Listed below are 11 films with (100) faces together with their density of states near the Fermi level, surface energy and work function. These values were obtained from PBE calculations in VASP.

```
crystal        crystal structure    film  DOS within 0.2 eV of the Fermi level (states/eV per atom)  surface energy (J/m²)  work function (eV)
HgPtPb4(100)                I422   7.6 Å                                                       0.51                   0.34                 3.8
Si3Ge2C(100)                Imm2   5.5 Å                                                       0.40                   1.07                 4.9
NiPtSiGe(100)             Pmn2_1   5.3 Å                                                       0.45                   1.30                 4.5
NiRuGe2(100)                P2_1   4.8 Å                                                       0.45                   1.32                 4.5
Ti2SiSn(100)              Pmn2_1   7.6 Å                                                       0.79                   1.37                 4.0
TiGa3(100)                I4/mmm   7.6 Å                                                       0.77                   1.42                 4.3
ZrTi5N6(100)                C2/m  13.0 Å                                                       0.45                   1.49                 3.0
MgW(100)                    Cmmm  10.1 Å                                                       0.87                   1.83                 3.6
TiCu(100)                 P4/nmm   6.2 Å                                                       1.11                   2.01                 3.6
NbPd3(100)                I4/mmm   7.9 Å                                                       0.94                   2.02                 4.7
RuWN(100)                 P4/nmm   7.1 Å                                                       0.66                   2.60                 4.6
```

A tendency is apparent: where the surface energy is higher, the density of states near the Fermi level is usually higher as well. The tendency is not followed by RuWN(100) and MgW(100). Here RuWN(100) has the higher surface energy, 2.60 J/m² compared with 1.83 J/m², while its density of states near the Fermi level of 0.66 states/eV per atom is lower than the value of 0.87 states/eV per atom for MgW(100). At 2.60 J/m², the surface energy of RuWN(100) is the highest in this set. That of HgPtPb4(100), at 0.34 J/m², is the lowest.